# Lattice parameter a and density in a set of crystals with the cubic Laves structure

This table covers lattice parameter a and density for 7 crystals with the cubic Laves structure. The numbers come from calculations. They were run in VASP with PBE. The atomic mass column needs no calculation. The formula fixes it. Volumes from PBE tend to be a little too large. Densities are then a little too low.

| crystal | a (Å) | density (g/cm³) | mean atomic mass (u) |
|---|---|---|---|
| MnC2 | 5.80 | 5.36 | 26.3 |
| MoH2 | 5.77 | 6.77 | 32.7 |
| AsP2 | 7.31 | 4.65 | 45.6 |
| Ti2Sn | 7.73 | 6.18 | 71.5 |
| Cu2Pt | 6.79 | 13.64 | 107.4 |
| RuOs2 | 7.16 | 17.40 | 160.5 |
| Tl2Hg | 9.28 | 10.13 | 203.1 |

The top value of the lattice parameter a belongs to Tl2Hg: 9.28 Å. The bottom value belongs to MoH2: 5.77 Å. The mean atomic mass and the lattice parameter a tend to rise together. A higher mean atomic mass usually comes with a larger lattice parameter a. Some crystals may not follow. An exception is Cu2Pt compared with AsP2. Its mean atomic mass is higher: 107.4 u versus 45.6 u. Its lattice parameter a is smaller: 6.79 Å versus 7.31 Å.